Calculations with PET-MAD-S 1.6 in UPET gave formation energy and mean nearest-neighbour distance for 10 crystals of space group Cm that contain germanium. The results are listed below.

```
crystal      formation energy (eV/atom)  mean nearest-neighbour distance (Å)
Si3GeC2                            0.13                                 1.98
Hf2Si3GeN8                        -0.96                                 1.86
Ge2Sb2S5                          -0.22                                 2.46
Si5GePb2                           0.27                                 2.47
Si7Ge9                             0.00                                 2.40
GePb4C                             0.58                                 2.37
Si2Ge3Sn5                          0.08                                 2.57
Ge4Sn3Te6Se                       -0.15                                 2.86
GeSn2Sb                            0.18                                 2.81
SiGeSn                             0.08                                 2.47
```

The formation energy is highest for GePb4C (0.58 eV/atom) and lowest for Hf2Si3GeN8 (-0.96 eV/atom). Here the formation energy says little about the mean nearest-neighbour distance. No clear trend is seen.